For 17 films with (10-10) faces, the table gives surface energy and mean nearest-neighbour distance. The values come from PET-MAD-S 1.6 calculations run in UPET 0.3.1.

| crystal | crystal structure | film | surface energy (J/m²) | mean nearest-neighbour distance (Å) |
|---|---|---|---|---|
| ZrHf(10-10) | R-3m | 3.7 Å | 1.7 | 2.9706 |
| Sc2Al(10-10) | P6_3/mmc | 12.7 Å | 1.6 | 2.8772 |
| LaInPt(10-10) | P-62m | 6.7 Å | 1.2 | 2.8689 |
| AuSn(10-10) | NiAs type | 11.5 Å | 0.7 | 2.8089 |
| InSb(10-10) | wurtzite | 8.1 Å | 0.4 | 2.7905 |
| HfAl2(10-10) | P6_3/mmc | 4.5 Å | 1.9 | 2.7109 |
| PdSb(10-10) | NiAs type | 10.6 Å | 0.7 | 2.6996 |
| GaSe(10-10) | NiAs type | 16.3 Å | 0.3 | 2.6842 |
| NbW2(10-10) | CdI2 type | 11.7 Å | 3.4 | 2.6460 |
| GaSb(10-10) | wurtzite | 11.2 Å | 0.5 | 2.6275 |
| InAs(10-10) | wurtzite | 15.1 Å | 0.5 | 2.6173 |
| Hg2SeS(10-10) | P6_3mc | 11.3 Å | 0.2 | 2.5310 |
| LiCu2Sn(10-10) | P6_3/mmc | 10.9 Å | 1.5 | 2.4771 |
| MoP(10-10) | NiAs type | 5.5 Å | 1.6 | 2.4137 |
| TaN(10-10) | P-62m | 12.0 Å | 2.9 | 2.0830 |
| AlAgO2(10-10) | R-3m | 5.8 Å | 2.6 | 1.8896 |
| SiO2(10-10) | R32 | 4.6 Å | 1.2 | 1.6032 |

NbW2(10-10) and Hg2SeS(10-10) mark the two ends of the range in surface energy, with 3.4 J/m² and 0.2 J/m². No clear trend links surface energy to mean nearest-neighbour distance in this set. The 3 crystals that contain antimony have a mean surface energy of 0.5 J/m², the others one of 1.5 J/m².